**Volume per atom and formation energy across a set of crystals of space group R-3m that contain rhodium**

The table below lists the calculated volume per atom and formation energy of 12 crystals of space group R-3m that contain rhodium, obtained with PBE in VASP.

```
crystal,volume per atom (Å³),formation energy (eV/atom)
CoRh,12.80,0.07
Co2RhIr,12.86,0.06
In2Cu3Rh3,15.15,-0.02
Tb2Cr2Fe9Rh6,14.49,-0.10
Al2Cu3Rh3,13.64,-0.28
Y4MgScRh2,23.38,-0.29
Al4NiRhMo2,14.12,-0.30
Li2ScNbRh4,14.64,-0.54
Li2ScTaRh4,14.64,-0.59
Li2ScTiRh4,14.20,-0.61
CuRhO2,12.07,-0.65
Al4Ni2RhRu,12.89,-0.75
```

The largest volume per atom in the table belongs to Y4MgScRh2 (23.38 Å³), and the smallest to CuRhO2 (12.07 Å³). No obvious connection between the volume per atom and the formation energy emerges from these values.